Ran 9 crystals of space group Imma in GPAW 26.7.0 with PBEsol. The table lists the resulting formation energy and density of states near the Fermi level. Mean atomic mass here is a formula value, not an output of the runs.

| crystal | mean atomic mass (u) | formation energy (eV/atom) | DOS within 0.2 eV of the Fermi level (states/eV per atom) |
|---|---|---|---|
| LuVO3 | 55 | −2.86 | 0.54 |
| CaZn2 | 57 | −0.27 | 0.52 |
| YCu2 | 72 | −0.26 | 0.62 |
| ZrAlAg | 75 | −0.33 | 1.19 |
| Sn2C | 83 | 0.61 | 0.40 |
| InCuAg | 95 | 0.03 | 0.29 |
| TiTaMo | 108 | −0.06 | 0.85 |
| HfNiMo | 111 | −0.21 | 1.10 |
| Pb2C | 142 | 0.78 | 0.42 |

For formation energy, Pb2C is at the top with 0.78 eV/atom and LuVO3 at the bottom with −2.86 eV/atom. Sorting by formation energy roughly sorts by mean atomic mass too. A higher formation energy mostly goes with a higher mean atomic mass. Compare Sn2C and HfNiMo. Sn2C has the higher formation energy, 0.61 eV/atom against −0.21 eV/atom. But its mean atomic mass is lower, 83 u against 111 u.